A table of density, Grüneisen parameter and Debye temperature for crystals that contain cadmium

What we had here were 8 crystals that contain cadmium, and for each of them we calculated the density, Grüneisen parameter and Debye temperature with LDA, using VASP 6.6.1.

```
crystal             density (g/cm³)  Grüneisen parameter at 300 K  elastic Debye temperature (K)
HgCdSe2 (P-4m2)               7.043                           0.2                         163.27
Cd3HgSe4 (P-43m)              6.434                           0.3                         173.41
CdSe (zinc blende)            5.813                           0.4                         187.82
Cd2TeSe (P-4m2)               5.941                           0.4                         173.01
CdTe (zinc blende)            6.017                           0.5                         164.79
CdZnS2 (P-4m2)                4.735                           0.6                         280.87
ZnCdTe2 (P-4m2)               5.994                           0.7                         192.14
CdF2 (fluorite)               6.653                           2.0                         339.10
```

Crystals whose Debye temperature was higher usually had a Grüneisen parameter that was larger as well, with some exceptions. An exception we marked was Cd3HgSe4. Its Debye temperature of 173.41 K was higher than the 164.79 K of CdTe, but its Grüneisen parameter of 0.3 came out smaller than the 0.5 of CdTe. CdF2 stood out with the highest Debye temperature of the set, 339.10 K, and HgCdSe2 with the lowest Debye temperature, 163.27 K.